**Crystals that contain hafnium and their calculated densities of states near the Fermi level**

The following table presents calculated values of the densities of states near the Fermi level for 9 crystals that contain hafnium. The calculations were performed in FLEUR with PBE. The calculations were performed on crystal structures that had first been relaxed with r2SCAN. The mean atomic mass requires no calculation. It is obtained from the formula of each crystal.

```
crystal       structure  DOS within 0.2 eV of the Fermi level (states/eV per atom)  mean atomic mass (u)
HfWN2             P-6m2                                                      0.249                  97.6
HfTa3Al2C2         P3m1                                                      0.325                  99.9
Hf2Ti3C2N3         Imm2                                                      0.346                  56.7
Hf2Ti3N5           C2/m                                                      0.390                  57.1
HfMoN2            P-6m2                                                      0.427                  75.6
HfAlC2             R-3m                                                      0.528                  57.4
Hf2V2Si3Ge           Pm                                                      0.551                  77.0
HfTiWC            P-6m2                                                      0.966                 105.6
HfV2        cubic Laves                                                      2.298                  93.5
```

Of the crystals in the table, HfV2 has the highest density of states near the Fermi level (2.298 states/eV per atom) and HfWN2 the lowest (0.249 states/eV per atom). There is no evident relation in this table between the mean atomic mass of a crystal and its density of states near the Fermi level.